Using GPAW 26.7.0, PBE calculations were carried out for 10 films with (100) faces that contain oxygen. The table holds their calculated band gap and ionisation energy. The geometries came from an earlier relaxation with r2SCAN.

| crystal | crystal structure | film | band gap (eV) | ionisation energy (eV) |
|---|---|---|---|---|
| SrBiIO2(100) | Cmcm | 11.7 Å | 1.47 | 5.82 |
| ScTaO4(100) | I-4m2 | 5.9 Å | 2.12 | 6.33 |
| ZrHfO4(100) | Cmmm | 13.7 Å | 3.71 | 7.36 |
| SnO2(100) | Pbcn | 7.1 Å | 1.32 | 7.76 |
| HfSnO4(100) | C2/m | 15.8 Å | 1.77 | 5.84 |
| RbO(100) | Immm | 12.5 Å | 0.91 | 1.94 |
| MgSb2O6(100) | P4_2/mnm | 9.4 Å | 1.77 | 8.11 |
| HfO2(100) | P4_2/nmc | 5.3 Å | 2.58 | 4.66 |
| SiGeO4(100) | P2_1 | 13.0 Å | 1.38 | 6.52 |
| Cd2Sn3O8(100) | C2/m | 10.6 Å | 1.63 | 6.26 |

No clear relation between the ionisation energy and the band gap appeared in this table. Of all entries, MgSb2O6(100) gave the highest ionisation energy (8.11 eV) and RbO(100) the lowest (1.94 eV).